For 12 crystals that contain silver, the density, density of states near the Fermi level and Fermi velocity were computed with PBE in SIESTA. The table shows them. Unlike the other columns, the mean atomic mass follows directly from the formula.

| crystal | structure | mean atomic mass (u) | density (g/cm³) | DOS within 0.2 eV of the Fermi level (states/eV per atom) | mean Fermi velocity (×10⁵ m/s) |
|---|---|---|---|---|---|
| AgBi2 | P6/mmm | 175.28 | 10.04 | 0.4 | 9.1 |
| AgAu | CsCl type | 152.42 | 13.94 | 0.3 | 13.1 |
| CuAgPt2 | Heusler | 140.39 | 15.10 | 1.0 | 2.9 |
| InAg | WC type | 111.34 | 8.63 | 0.3 | 11.3 |
| MgGaAgPt | F-43m | 99.24 | 9.85 | 0.3 | 10.1 |
| AgMo3 | P4/mmm | 98.93 | 9.99 | 1.0 | 3.2 |
| AlAg3 | Cu3Au type | 87.65 | 8.43 | 0.3 | 11.9 |
| AlAgRhRu | F-43m | 84.71 | 9.42 | 1.2 | 2.8 |
| Ti2Ag | I4/mmm | 67.87 | 6.47 | 0.7 | 3.3 |
| AlCuAg | P3m1 | 66.13 | 7.14 | 0.3 | 9.5 |
| LiAg | WC type | 57.41 | 5.71 | 0.3 | 10.1 |
| Al2CuAg | P-6m2 | 56.34 | 6.04 | 0.3 | 9.0 |

The density is highest for CuAgPt2 (15.10 g/cm³) and lowest for LiAg (5.71 g/cm³). As a tendency, a higher mean atomic mass goes with a higher density. An exception is AgBi2: its mean atomic mass is higher than that of CuAgPt2 (175.28 u against 140.39 u), yet its density is lower (10.04 g/cm³ against 15.10 g/cm³). AgBi2 is less dense than CuAgPt2 because its volume per atom is larger, 29.0 Å³ against 15.4 Å³. This holds although its atoms are heavier, as density is mean atomic mass over volume per atom.